We report the maximum shift of a host atom and gap between filled and empty levels of 11 point defects in crystals that contain oxygen. The values were obtained from r2SCAN calculations in the unnamed code.

| crystal | crystal structure | defect | max. shift of a host atom (Å) | gap between filled and empty levels (eV) |
|---|---|---|---|---|
| ZrHf3O8 | I-42m | Zr-on-Hf antisite (site 2 of 2), cell of 48 atoms | 0.013 | 4.973 |
| Al3GaO6 | Cm | O vacancy (site 2 of 6), cell of 39 atoms | 0.145 | 3.536 |
| AlGaO3 | Cm | O vacancy (next to 3 Al), cell of 29 atoms | 0.177 | 2.351 |
| Ti3PbO8 | Cmmm | O vacancy (next to 1 Pb and 2 Ti), cell of 23 atoms | 0.856 | 1.975 |
| GaCuO2 | P6_3/mmc | O vacancy, cell of 31 atoms | 0.366 | 1.663 |
| Cd3Cu2Sn3O8 | C2 | Sn vacancy (site 1 of 2), cell of 31 atoms | 1.748 | 0.512 |
| Y2TaNbO8 | C2 | Nb-on-Y antisite (site 1 of 2), cell of 24 atoms | 0.076 | 0.434 |
| YAlO3 | Imma | Y vacancy, cell of 39 atoms | 0.159 | 0.045 |
| LiAlO2 | P4_12_12 | Li vacancy, cell of 31 atoms | 0.145 | 0.000 |
| Ag2ReTcO8 | I-4 | Ag vacancy (site 1 of 2), cell of 23 atoms | 0.289 | 0.000 |
| MgVO2 | C2/m | Li interstitial, cell of 33 atoms | 0.235 | 0.000 |

The maximum shift of a host atom does not follow the gap between filled and empty levels in any clear way here. Averaged over the 3 crystals that contain gallium, the gap between filled and empty levels is 2.517 eV, against 0.992 eV for the rest.